Crystals that contain hafnium compared by mean nearest-neighbour distance, band gap and effective hole mass

Collected here are 6 crystals that contain hafnium together with their mean nearest-neighbour distance, band gap and effective hole mass, as calculated in SIESTA 5.4.2 with optB88-vdW. The column with the mean atomic mass comes from the formula of each crystal, not from the calculations.

```
crystal     structure  mean nearest-neighbour distance (Å)  mean atomic mass (u)  band gap (eV)  hole mass (mₑ)
HfPtS4           P2/m                                2.475                 83.64           0.63            0.58
Sr2HfPbO6        C2/m                                2.179                 65.69           1.60            2.40
Ba3Hf2TiO9      P-3m1                                2.215                 64.06           2.58            1.21
Ba3HfTi2O9      P-3m1                                2.181                 55.35           2.11            1.19
ZrHfSiGeO8      I-4m2                                1.782                 41.54           4.46            2.61
HfTi3O8          C2/m                                1.975                 37.51           1.88            2.43
```

Crystals with a larger mean nearest-neighbour distance tend to have a smaller effective hole mass. Not every pair fits, however. Compared with Ba3HfTi2O9, Ba3Hf2TiO9 has the larger mean nearest-neighbour distance, 2.215 Å against 2.181 Å, and still its effective hole mass of 1.21 mₑ is larger than the 1.19 mₑ of Ba3HfTi2O9.